The table below lists the net spin moment per atom, density of states near the Fermi level and Fermi velocity of 7 crystals of space group P4mm, all calculated with LDA in Quantum ESPRESSO 7.5. Before these calculations, the structures had been relaxed with another method, PBE.

| crystal | net moment per atom (μB) | DOS within 0.2 eV of the Fermi level (states/eV per atom) | mean Fermi velocity (×10⁵ m/s) |
|---|---|---|---|
| MnFeCoPt | 2.151 | 0.8 | 3.0 |
| Fe2CoNi | 1.819 | 1.1 | 2.6 |
| MnFePdPt | 1.935 | 1.2 | 2.4 |
| MnCoPtRu | 1.112 | 1.2 | 2.5 |
| MnCoPdPt | 1.375 | 1.5 | 2.1 |
| CrFe2Ni | 0.651 | 1.7 | 2.1 |
| MnFeNiPt | 0.990 | 1.9 | 1.3 |

MnFeCoPt stands out with the largest net spin moment per atom in the table (2.151 μB), while the smallest net spin moment per atom belongs to CrFe2Ni (0.651 μB). A higher density of states near the Fermi level and a smaller net spin moment per atom tend to go together in these crystals, even if not every crystal fits the pattern. Look at MnFePdPt and Fe2CoNi to see that the rule is not strict: MnFePdPt has a higher density of states near the Fermi level (1.2 states/eV per atom against 1.1 states/eV per atom), but a larger net spin moment per atom (1.935 μB against 1.819 μB). The 3 crystals that contain nickel have a mean net spin moment per atom of 1.153 μB, while the rest average 1.643 μB. Calculations of this kind do not tell us whether all of these crystals can actually be made, and some of them exist only on paper.